The data cover 10 crystals of three elements. Their density and mean nearest-neighbour distance were computed in MACE 0.3.16 at the MACE-MPA-0 level. Unlike the other columns, the mean atomic mass is fixed by the formula.

```
crystal,mean atomic mass (u),density (g/cm³),mean nearest-neighbour distance (Å)
ZrHfN2 (Fdd2),74.4,10.350,2.263
Zr4ZnPt (C2/m),104.2,8.582,2.907
AlNiCu2 (R-3m),53.2,7.083,2.550
Sr3Hf2O7 (I4/mmm),61.0,6.767,2.201
Ge3Sn2Pb3 (P3m1),134.6,6.725,2.731
MnInO3 (P6_3/mmc),43.6,5.922,2.019
VFeO4 (I-4m2),28.5,4.040,1.906
LiMnF3 (P6_322),23.8,3.401,2.067
GaAlP2 (R3m),39.7,3.161,2.380
ZrTi2O6 (C2),31.4,2.482,1.844
```

- The highest density in the table belongs to ZrHfN2, at 10.350 g/cm³. The lowest belongs to ZrTi2O6, at 2.482 g/cm³.
- The mean atomic mass mostly rises with the density. Crystals with a higher density usually show a higher mean atomic mass.
- ZrHfN2 and Ge3Sn2Pb3 form an exception. The density of ZrHfN2 is 10.350 g/cm³, against 6.725 g/cm³ for Ge3Sn2Pb3. The mean atomic mass of ZrHfN2 is 74.4 u, which is lower than the 134.6 u of Ge3Sn2Pb3.
- The lower density of Ge3Sn2Pb3 comes from the room its atoms take up. Its volume per atom is 33.2 Å³, against 11.9 Å³ for ZrHfN2. The heavier atoms of Ge3Sn2Pb3 do not offset this. Density is mass over volume, so this is the entire reason.
- Likewise, VFeO4 runs against the tendency when compared with GaAlP2. Its density of 4.040 g/cm³ is higher than the 3.161 g/cm³ of GaAlP2. Its mean atomic mass of 28.5 u is lower than the 39.7 u of GaAlP2.
- The less dense crystal is GaAlP2, although its atoms are heavier than those of VFeO4. The reason is the volume per atom. It is 20.8 Å³ for GaAlP2 and 11.7 Å³ for VFeO4.
- Sr3Hf2O7 and Ge3Sn2Pb3 agree closely in density, with 6.767 g/cm³ and 6.725 g/cm³. They differ clearly in mean atomic mass, with 61.0 u and 134.6 u.